For this screening we calculated the effective hole mass, band gap and mean nearest-neighbour distance of 10 crystals of 5 elements using r2SCAN as implemented in the unnamed plane-wave code, and the results are collected in the table.

```
crystal	structure	hole mass (mₑ)	band gap (eV)	mean nearest-neighbour distance (Å)
Al5GaIn2Sb4As4	P1	0.2	0.37	2.541
Zr3Mn3Ir3Si2Ge	Imm2	0.4	0.95	2.640
Cu2HgSiSe2S2	Fmm2	0.4	0.54	2.282
Ga2CuAgTeSe3	P1	0.2	0.58	2.475
YSc2Al2InN6	P1	2.0	2.92	1.978
Al3GaSb2AsP	Pm	0.3	1.08	2.474
Al5GaAs3P2N	Cm	0.3	0.43	2.235
ZnCu2SiSeS3	Cm	0.6	1.44	2.228
Ga4Cu2P2SeS3	C2	0.4	0.73	2.320
ZnCd4HgSe5S	P1	0.2	0.89	2.546
```

There is a general tendency for a larger mean nearest-neighbour distance to come with a smaller effective hole mass, with some exceptions. Compare Zr3Mn3Ir3Si2Ge with Ga2CuAgTeSe3: the mean nearest-neighbour distance is larger for Zr3Mn3Ir3Si2Ge (2.640 Å against 2.475 Å), while the effective hole mass is larger (0.4 mₑ against 0.2 mₑ). The same happens with Ga4Cu2P2SeS3 and Al5GaAs3P2N. Although Ga4Cu2P2SeS3 has the larger mean nearest-neighbour distance of the two (2.320 Å versus 2.235 Å), its effective hole mass is larger, with 0.4 mₑ for Ga4Cu2P2SeS3 against 0.3 mₑ for Al5GaAs3P2N. At the top of the range, the mean nearest-neighbour distance of Zr3Mn3Ir3Si2Ge is largest, at 2.640 Å. At the bottom sits YSc2Al2InN6, with 1.978 Å.